# Table: electron affinity, ionisation energy and band gap of films that contain arsenic

The table lists 13 films that contain arsenic together with their electron affinity, ionisation energy and band gap. All values were calculated with PBE in CP2K. The atomic positions and cell shapes had already been relaxed with PBEsol. The present calculations start from those structures.

| crystal | crystal structure | film | electron affinity (eV) | ionisation energy (eV) | band gap (eV) |
|---|---|---|---|---|---|
| SrAs2O6(11-20) | P-31m | 4.9 Å | 3.543 | 6.604 | 3.061 |
| Al2GaAs2P(100) | Imm2 | 4.0 Å | 3.681 | 5.543 | 1.862 |
| Al2Ga2InAs5(11-20) | R3m | 4.1 Å | 3.641 | 5.325 | 1.684 |
| Ga2InAs2P(100) | I-4m2 | 4.0 Å | 3.825 | 5.005 | 1.180 |
| Al2InAs3(11-20) | P3m1 | 8.2 Å | 4.096 | 5.249 | 1.154 |
| AlIn2SbAs2(11-20) | P3m1 | 8.6 Å | 3.890 | 4.905 | 1.015 |
| AlGa4As5(100) | I-4 | 13.5 Å | 3.510 | 4.508 | 0.998 |
| GaIn4SbAs4(11-20) | R3m | 8.6 Å | 3.926 | 4.813 | 0.886 |
| Al6SbAs3P2(10-10) | P31m | 6.0 Å | 4.429 | 5.300 | 0.871 |
| InAs(110) | – | 13 Å, As at the surface | 4.222 | 4.806 | 0.584 |
| In2AsP(11-20) | R3m | 6.3 Å | 4.590 | 5.094 | 0.504 |
| Ga2AsN(11-20) | R3m | 5.4 Å | 4.532 | 4.899 | 0.367 |
| LiAsSe2(110) | C2/m | 16.2 Å | 4.719 | 4.993 | 0.275 |

Most crystals with a larger electron affinity have a smaller band gap. This is a tendency, not a strict rule. Not every pair fits. Compare Al2GaAs2P(100) (electron affinity 3.681 eV, band gap 1.862 eV) with AlGa4As5(100) (electron affinity 3.510 eV, band gap 0.998 eV). The electron affinity is larger for Al2GaAs2P(100), and yet the band gap is larger. SrAs2O6(11-20) has the largest band gap in the table, 3.061 eV. At the other end, LiAsSe2(110) has the smallest band gap, 0.275 eV.